## Crystals of two elements: volume per atom and minimum direct gap

Calculations with RPBE in SIESTA provided the volume per atom and minimum direct gap of 8 crystals of two elements, which are summarized in the table below. Only the mean atomic mass is not a calculated quantity here. It is fixed by the formula.

```
crystal	structure	volume per atom (Å³)	mean atomic mass (u)	minimum direct gap (eV)
Si3N4	Fd-3m	8.56	20.0	3.309
AlN	zinc blende	10.76	20.5	4.148
Si3N4	P6_3/m	10.79	20.0	4.338
ZrO2	P4_2/nmc	11.86	41.1	4.034
TiO2	I4_1/amd	11.97	26.6	2.378
RhF3	R-3c	12.75	40.0	0.855
Li3As	P6_3/mmc	16.97	23.9	1.596
Mg2Si	antifluorite	22.23	25.6	1.840
```

At the upper end of the volume per atom column stands Mg2Si with 22.23 Å³. At the lower end stands Si3N4 (Fd-3m) with 8.56 Å³. When the crystals are compared pairwise, the one with the larger minimum direct gap mostly has the smaller volume per atom. Not every pair follows the rule. For Si3N4 (P6_3/m) the minimum direct gap is 4.338 eV and for Si3N4 (Fd-3m) it is 3.309 eV, yet the volume per atom of Si3N4 (P6_3/m) (10.79 Å³) is larger than that of Si3N4 (Fd-3m) (8.56 Å³). The comparison of Mg2Si with RhF3 also runs against the tendency. Although the minimum direct gap of Mg2Si is larger (1.840 eV against 0.855 eV), its volume per atom of 22.23 Å³ is larger than the 12.75 Å³ found for RhF3. Averaged over the 3 crystals that contain nitrogen, the volume per atom is 10.04 Å³. For the remaining crystals the average is 15.16 Å³.